**Crystals of space group P-42m that contain tellurium: mean nearest-neighbour distance, band gap and lattice parameter c**

We calculated the mean nearest-neighbour distance, band gap and lattice parameter c of 6 crystals of space group P-42m that contain tellurium with PBEsol, using the unnamed code. The table collects the results. Mean atomic mass is given for reference. It is determined by the formula, not computed.

| crystal | mean nearest-neighbour distance (Å) | band gap (eV) | c (Å) | mean atomic mass (u) |
|---|---|---|---|---|
| CaAl2Te4 | 2.690 | 1.159 | 7.143 | 86.35 |
| LiTaCu2Te4 | 2.603 | 0.997 | 6.474 | 103.17 |
| Al2HgTe4 | 2.670 | 0.837 | 6.269 | 109.28 |
| Al2CdTe4 | 2.669 | 1.449 | 6.260 | 96.68 |
| ZnAl2Te4 | 2.638 | 1.462 | 6.010 | 89.96 |
| Ga2FeTe4 | 2.582 | 0.000 | 5.956 | 100.81 |

Crystals with a larger mean nearest-neighbour distance mostly have a larger lattice parameter c too. LiTaCu2Te4 and Al2CdTe4 are one counterexample. The mean nearest-neighbour distance of Al2CdTe4 (2.669 Å) is larger than that of LiTaCu2Te4 (2.603 Å), but the lattice parameter c of Al2CdTe4 (6.260 Å) is smaller than that of LiTaCu2Te4 (6.474 Å). The lattice parameter c ranges from 5.956 Å for Ga2FeTe4 up to 7.143 Å for CaAl2Te4.